**Computed formation energy and volume per atom for crystals that contain bismuth**

I calculated the formation energy and volume per atom of 15 crystals that contain bismuth with PBE in CP2K 2026.2 and list the results in the table below. The column of mean atomic masses reflects only the composition given by each formula, not the calculations.

| crystal | structure | mean atomic mass (u) | formation energy (eV/atom) | volume per atom (Å³) |
|---|---|---|---|---|
| Bi4P | I4/mmm | 173 | 0.29 | 29.10 |
| BiP | WC type | 120 | 0.26 | 25.63 |
| GaCuBiI | P6_3mc | 117 | 0.17 | 31.86 |
| Ag2Bi | P6/mmm | 142 | 0.16 | 23.12 |
| AlGa2Bi2N5 | I-4m2 | 65 | 0.13 | 15.11 |
| Al2InBi3 | P3m1 | 133 | 0.04 | 35.56 |
| Hg2BiI | R3m | 184 | -0.11 | 42.97 |
| Ba4Zn2BiSb3 | Cm | 125 | -0.86 | 37.89 |
| AlBiTeO2 | I4mm | 79 | -1.29 | 19.78 |
| Cr2AgBiO8 | I-4 | 46 | -1.40 | 13.16 |
| TaBi2SbO8 | Cm | 71 | -1.69 | 14.28 |
| Na2NbBiO6 | R3 | 44 | -1.73 | 13.16 |
| ScBiO3 | I4/mcm | 60 | -2.14 | 13.46 |
| NaTi2BiO6 | I-42m | 42 | -2.33 | 11.73 |
| Ba2TaBiO6 | Fm-3m | 76 | -2.56 | 16.44 |

Hg2BiI shows the largest volume per atom in the table, 42.97 Å³, while NaTi2BiO6 shows the smallest, 11.73 Å³. As a rule, though not without exceptions, the crystals with a higher mean atomic mass are also those whose volume per atom is larger. An exception: Bi4P has a higher mean atomic mass than Ba4Zn2BiSb3 (173 u against 125 u), yet its volume per atom of 29.10 Å³ is smaller than the 37.89 Å³ of Ba4Zn2BiSb3. Likewise, the mean atomic mass of Ag2Bi (142 u) is higher than that of GaCuBiI (117 u), while the volume per atom of Ag2Bi (23.12 Å³) is smaller than that of GaCuBiI (31.86 Å³).